A comparison of effective electron mass and volume per atom across crystals that contain sodium

The following table lists 15 crystals that contain sodium together with their effective electron mass and volume per atom, values that were obtained from HSE06 calculations carried out in VASP 6.6.1. Calculations like these leave open whether all of the crystals can be produced, and a number of them have so far existed only on paper.

```
crystal                    electron mass (mₑ)  volume per atom (Å³)
NaTaO2 (P6_3/mmc)                       1.167                  10.8
Na2InH4ClO4 (P4/nmm)                    0.470                  13.5
Na2InH4IO4 (P4/nmm)                     0.391                  14.8
NaCdF3 (cubic perovskite)               0.495                  16.9
Na2AlBSe4 (I-4)                         0.233                  23.0
Na4TiZn2SnSe6S2 (Cm)                    0.286                  25.0
NaAlSe2 (I-42d)                         0.234                  26.4
NaGaSe2 (I-42d)                         0.231                  26.7
CsNa2As (Heusler)                       0.112                  28.8
Na2CdSnSe3S (Cm)                        0.226                  29.7
NaInSe2 (I-42d)                         0.238                  30.8
CsNa2Sb (Heusler)                       0.287                  32.8
NaAlTe2 (I-42d)                         0.219                  34.0
CsNa2Bi (Heusler)                       0.052                  34.2
NaAlCd2Te4 (I-42m)                      0.150                  34.8
```

On the whole, crystals with a larger effective electron mass tend to have a smaller volume per atom, although the tendency is not without exceptions. CsNa2Sb runs against this tendency: its effective electron mass of 0.287 mₑ is larger than that of Na2AlBSe4 (0.233 mₑ), yet its volume per atom, 32.8 Å³, is larger than the 23.0 Å³ found for Na2AlBSe4. The series CsNa2As 0.112 mₑ, CsNa2Sb 0.287 mₑ, CsNa2Bi 0.052 mₑ replaces one element by its heavier counterparts in the same group, but the effective electron mass does not change monotonically along it.